Calculated maximum atomic spin moment and maximum gap near the Fermi level of point defects in crystals that contain chlorine

For 7 point defects in crystals that contain chlorine, the maximum atomic spin moment and maximum gap near the Fermi level were calculated with PBE+D3(BJ) using VASP, and the results are given in the following table.

```
crystal  crystal structure                                                                     defect  max. spin moment of an atom (μB)  max. gap near the Fermi level (eV)
MgCl2                 R-3m       Mg vacancy, +2% biaxial strain in the (0001) plane, cell of 35 atoms                              0.23                                 5.2
MgZnCl4               P2/m                                               Zn vacancy, cell of 23 atoms                              0.28                                 4.3
CaMgCl4               C2/m                                                  O-doped, cell of 36 atoms                              0.60                                 4.0
CaCl2                  R3m                                    far pair of S dopants, cell of 48 atoms                              0.48                                 3.7
MnCl2             P4_2/nmc                                               Mn vacancy, cell of 23 atoms                              4.28                                 1.2
NbCl4                 C2/m                                                  S-doped, cell of 30 atoms                              0.42                                 0.6
BiTeCl              P6_3mc  Bi interstitial, −1% biaxial strain in the (0001) plane, cell of 25 atoms                              0.26                                 0.3
```

Knowing the maximum atomic spin moment of a crystal in this table gave little indication of its maximum gap near the Fermi level.